**Maximum atomic spin moment and formation energy for a set of crystals that contain ruthenium**

All values in the table below are results of calculations with PBEsol in VASP. They give the maximum atomic spin moment and formation energy of 9 crystals that contain ruthenium.

```
crystal              max. spin moment of an atom (μB)  formation energy (eV/atom)
Ru3O4 (Fd-3m)                                   0.399                     -0.4613
BaRu2Sb2S (P4/mmm)                              0.590                     -0.3566
Ru3SiO8 (Immm)                                  0.630                     -1.4941
SrCaTaRuO6 (F-43m)                              0.691                     -2.5419
Ta4Co6CuRu (Cm)                                 0.756                     -0.1776
CoNi2Ru3Si3 (I-4m2)                             0.862                      0.0076
CoRu2 (CdI2 type)                               0.934                      0.1853
RuSnPb2O6 (I4/m)                                1.312                     -1.2255
Ca3LiRuO6 (R-3c)                                1.871                     -2.3733
```

No systematic dependence of the formation energy on the maximum atomic spin moment can be discerned among the crystals listed. The largest maximum atomic spin moment in the table belongs to Ca3LiRuO6, with 1.871 μB, and the smallest to Ru3O4, with 0.399 μB.